Calculations with PBE in VASP have given us the density, formation energy and effective electron mass of 7 crystals that contain niobium, which are set out in the table below. No calculation stands behind the mean atomic mass, which we obtained from the formula of each crystal.

```
crystal        structure  mean atomic mass (u)  density (g/cm³)  formation energy (eV/atom)  electron mass (mₑ)
Li2TaNbS6         Pmc2_1                    48              3.8                     -1.0382                0.61
NbSb2AsO10          Amm2                    41              4.3                     -1.4688                0.48
NbAlO4              Cmmm                    31              4.8                     -2.7862                0.85
Nb3Al3N8            R-3m                    34              5.1                     -0.9436                0.41
TaNbO5            P2_1/m                    51              6.0                     -2.7800                0.63
Ba2LaNbO6           C2/m                    60              6.1                     -3.0362                0.84
Lu2TaNbSi4O16      P-4m2                    41              6.2                     -2.9685                2.01
```

Among these crystals, Lu2TaNbSi4O16 has the highest density, at 6.2 g/cm³, while Li2TaNbS6 has the lowest, at 3.8 g/cm³. Looking across the table, the formation energy and the density mostly move in opposite directions, so that a higher formation energy usually comes with a lower density. This tendency does not hold everywhere. Nb3Al3N8 has a higher formation energy than NbSb2AsO10 (-0.9436 eV/atom against -1.4688 eV/atom), yet its density of 5.1 g/cm³ is higher than the 4.3 g/cm³ of NbSb2AsO10. NbAlO4 and TaNbO5 have almost the same formation energy (-2.7862 eV/atom and -2.7800 eV/atom), yet their density differs clearly, at 4.8 g/cm³ and 6.0 g/cm³. With PBE, the calculated volumes are generally a little above the measured values, so the densities are somewhat underestimated.